We calculated the maximum atomic spin moments of 9 crystals that contain iron with LDA in SIESTA. The results are collected in the table. Structural relaxation was done separately, with PBEsol, before these calculations. The column with the mean atomic mass follows from the formula alone.

| crystal | structure | max. spin moment of an atom (μB) | mean atomic mass (u) |
|---|---|---|---|
| Mn2Fe3Ni7 | Fmmm | 2.5 | 57.36 |
| MnFe3CoNiPt2 | Pmm2 | 3.1 | 91.28 |
| Fe3PtB4 | Imm2 | 1.2 | 50.73 |
| BaHfFe2O6 | P4/mmm | 1.9 | 52.35 |
| FePdB | Ima2 | 2.3 | 57.69 |
| Fe3O4 | Fd-3m | 3.4 | 33.08 |
| TlFeNiTeS | C222_1 | 1.7 | 95.72 |
| FeNi2 | CdI2 type | 2.4 | 57.74 |
| FeNiBi2 | Cmmm | 2.4 | 133.12 |

A plot of the maximum atomic spin moment against the mean atomic mass would show no clear trend for this set. Of the crystals listed, Fe3O4 has the largest maximum atomic spin moment (3.4 μB) and Fe3PtB4 the smallest (1.2 μB).